## Calculated density of states near the Fermi level and outward shift of the neighbours of point defects in crystals that contain carbon

The table lists the density of states near the Fermi level and outward shift of the neighbours of 11 point defects in crystals that contain carbon. All values were calculated with PBE in the unnamed plane-wave code.

```
crystal      crystal structure                                                                       defect  DOS within 0.4 eV of the Fermi level (states/eV per atom)  mean outward shift of neighbours (Å)
Zr6CN3                      R3                              C-on-N antisite (site 3 of 3), cell of 30 atoms                                                      0.576                                 0.015
WMoC                     I-4m2                           C vacancy (next to 4 Mo and 2 W), cell of 29 atoms                                                      0.483                                −0.033
Nb4PC2S                  P-6m2  S-on-P antisite, +2.4% biaxial strain in the (0001) plane, cell of 32 atoms                                                      0.401                                 0.032
V2Si3C5                   P3m1                             C-on-Si antisite (site 2 of 3), cell of 40 atoms                                                      0.384                                −0.212
Hf2Ta3Nb3C8                 Cm                            Hf-on-Nb antisite (site 1 of 3), cell of 32 atoms                                                      0.303                                 0.023
Si2C                      P3m1                                    C vacancy (site 2 of 2), cell of 23 atoms                                                      0.296                                −0.099
Zr5C2N3                   R-3m                                    N vacancy (site 2 of 2), cell of 39 atoms                                                      0.268                                 0.058
Zr2CN                   P4/mmm                                    N vacancy (site 2 of 2), cell of 47 atoms                                                      0.257                                 0.070
In2CO                      R3m                           In vacancy (next to 1 C and 3 O), cell of 27 atoms                                                      0.252                                 0.651
TaSi5C6                   P3m1                                   Si vacancy (site 2 of 5), cell of 47 atoms                                                      0.206                                 0.215
ZrHfAl4C5                  R3m                                    C vacancy (site 1 of 5), cell of 32 atoms                                                      0.151                                 0.138
```

- In most cases, a larger outward shift of the neighbours goes with a lower density of states near the Fermi level.
- Compare the C-on-N antisite in Zr6CN3 with the C-on-Si antisite in V2Si3C5. The outward shift of the neighbours of the C-on-N antisite in Zr6CN3 is larger, at 0.015 Å against −0.212 Å. But its density of states near the Fermi level is higher, at 0.576 states/eV per atom against 0.384 states/eV per atom.
- The S-on-P antisite in Nb4PC2S and the C vacancy in Si2C form another counterexample. The outward shift of the neighbours of the S-on-P antisite in Nb4PC2S is larger (0.032 Å against −0.099 Å), while its density of states near the Fermi level is higher (0.401 states/eV per atom against 0.296 states/eV per atom).
- The largest outward shift of the neighbours in the table belongs to the In vacancy in In2CO (0.651 Å). The smallest outward shift of the neighbours belongs to the C-on-Si antisite in V2Si3C5 (−0.212 Å).